Density of states near the Fermi level and work function of films that contain ruthenium

Calculations with LDA in SIESTA gave the density of states near the Fermi level and work function of the 10 films that contain ruthenium listed here. The crystal structures had been relaxed with PBEsol before these calculations.

```
crystal         crystal structure                    film  DOS within 0.2 eV of the Fermi level (states/eV per atom)  work function (eV)
CoRh2Ru(001)                    –  8 Å, Ru at the surface                                                        1.6                 5.3
CoRu(11-20)                  R-3m                   6.4 Å                                                        1.6                 4.6
CoRu3(001)                   C2/m                   4.6 Å                                                        1.5                 5.0
Co3IrRu2(100)                   –  9 Å, Ir at the surface                                                        1.5                 5.2
RhRu(0001)                      –  9 Å, Rh at the surface                                                        1.2                 5.4
TiTaRu2(100)                 Pmma                   6.6 Å                                                        0.8                 4.6
Ti4NbRu5(101)                P4/m                  11.2 Å                                                        0.7                 3.6
CoRuSi2(001)                 P2_1                   9.1 Å                                                        0.5                 4.7
Co2Ru3B10(100)                  –  7 Å, Co at the surface                                                        0.4                 5.2
Ir2Ru3B10(100)                  –  7 Å, Ir at the surface                                                        0.3                 5.4
```

In these results, density of states near the Fermi level and work function did not appear to be related in any clear way.